Calculated values of density of states near the Fermi level, work function, surface energy and mean nearest-neighbour distance for films with (10-10) faces

Calculations with PBEsol, carried out in the unnamed plane-wave code, gave the density of states near the Fermi level, work function, surface energy and mean nearest-neighbour distance of 15 films with (10-10) faces shown in the table.

```
crystal            crystal structure    film  DOS within 0.2 eV of the Fermi level (states/eV per atom)  work function (eV)  surface energy (J/m²)  mean nearest-neighbour distance (Å)
Ti2Ga(10-10)                P6_3/mmc   7.8 Å                                                        1.6               3.929                    2.4                                2.572
Ti3Sn(10-10)                P6_3/mmc  15.2 Å                                                        1.3               4.307                    1.7                                2.839
IrRu(10-10)                    P-3m1   7.0 Å                                                        1.2               5.253                    3.1                                2.588
MgCo2(10-10)                P6_3/mmc   8.2 Å                                                        1.0               3.814                    1.8                                2.434
Ti2GaC(10-10)               P6_3/mmc   5.3 Å                                                        0.9               4.372                    2.7                                2.207
HfMnGe(10-10)                  P-62m  11.3 Å                                                        0.9               3.825                    2.4                                2.544
Zr6GeBi2(10-10)                P-62m  13.2 Å                                                        0.9               3.797                    1.4                                2.821
Mo3P2C(10-10)                    R32   6.2 Å                                                        0.7               4.432                    2.5                                2.205
Lu4Zn2CuIr(10-10)               R-3m   6.9 Å                                                        0.6               3.407                    1.5                                2.787
Ni2Cu7(10-10)                  P-31m  15.0 Å                                                        0.6               4.494                    2.2                                2.449
ThRh2(10-10)                P6_3/mmc  16.2 Å                                                        0.6               3.448                    1.8                                2.693
Y2CO(10-10)                     R-3m   6.0 Å                                                        0.5               3.446                    2.2                                2.219
CuAu2Sn3(10-10)                P-3m1  11.1 Å                                                        0.5               4.381                    0.8                                2.671
ZrO(10-10)                     P-62m  16.7 Å                                                        0.4               3.605                    2.4                                2.170
ZnGaAu(10-10)                  P-62m  18.8 Å                                                        0.3               4.704                    1.0                                2.636
```

The data gave no indication that the work function and the surface energy were related. Although the work function of HfMnGe(10-10) (3.825 eV) was close to that of Zr6GeBi2(10-10) (3.797 eV), the surface energy differed markedly, at 2.4 J/m² against 1.4 J/m². The work function ranged from 3.407 eV for Lu4Zn2CuIr(10-10) to 5.253 eV for IrRu(10-10).